### Calculated band gap, surface energy, electron affinity and mean nearest-neighbour distance for films that contain oxygen

The table lists the band gap, surface energy, electron affinity and mean nearest-neighbour distance of 17 films that contain oxygen. I calculated all values with AM05 in SIESTA 5.4.2.

| crystal | crystal structure | film | band gap (eV) | surface energy (J/m²) | electron affinity (eV) | mean nearest-neighbour distance (Å) |
|---|---|---|---|---|---|---|
| Cu2O(111) | Pn-3m | 9.8 Å | 0.6 | 0.9 | 4.3 | 1.8360 |
| NbCuO3(100) | C2/m | 5.1 Å | 1.9 | 0.3 | 4.3 | 1.8416 |
| CsClO3(11-20) | R3m | 9.5 Å | 4.9 | 0.1 | 1.3 | 1.8597 |
| GeO2(0001) | P3_221 | 5.7 Å | 1.9 | 1.6 | 6.2 | 1.7208 |
| HfO2(110) | I4_1/amd | 7.1 Å | 3.5 | 1.8 | 2.2 | 1.9802 |
| TiSnO4(100) | I-4m2 | 5.8 Å | 2.1 | 0.6 | 4.2 | 1.9300 |
| BaO(110) | rock salt | 5.9 Å | 1.0 | 1.1 | 0.7 | 2.6639 |
| Ta2ZnO6(001) | P4_2/mnm | 4.6 Å | 0.7 | 2.7 | 7.2 | 1.8467 |
| RbLaO2(11-20) | R-3m | 5.6 Å | 2.0 | 1.0 | 0.4 | 2.4546 |
| AgAsO2(001) | C2 | 6.3 Å | 2.4 | 0.3 | 2.7 | 1.9216 |
| Ta2O5(010) | Cmmm | 6.6 Å | 1.7 | 0.7 | 3.6 | 1.9232 |
| SiO2(0001) | P3_121 | 10.9 Å | 3.7 | 2.4 | 4.7 | 1.6103 |
| LaLuO3(11-20) | P3m1 | 5.6 Å | 3.0 | 1.3 | 0.7 | 2.1661 |
| RbReO4(001) | I4_1/a | 13.0 Å | 4.2 | 0.1 | 3.1 | 1.9474 |
| In2O3(0001) | R-3c | 9.8 Å | 1.5 | 1.1 | 5.4 | 2.1035 |
| LiTaO3(11-20) | R-3 | 10.5 Å | 4.1 | 1.1 | 2.8 | 1.9158 |
| YNbO4(001) | P2/c | 10.5 Å | 3.4 | 1.0 | 3.5 | 1.9462 |

Where the mean nearest-neighbour distance is larger, the electron affinity is mostly smaller. In2O3(0001) does not follow this: its mean nearest-neighbour distance is larger than that of CsClO3(11-20) (2.1035 Å against 1.8597 Å), yet its electron affinity is larger (5.4 eV against 1.3 eV).

In this set, Ta2ZnO6(001) has the largest electron affinity and RbLaO2(11-20) the smallest electron affinity, with values of 7.2 eV and 0.4 eV. Although Cu2O(111) and CsClO3(11-20) match closely in mean nearest-neighbour distance (1.8360 Å against 1.8597 Å), their electron affinity is clearly different (4.3 eV against 1.3 eV).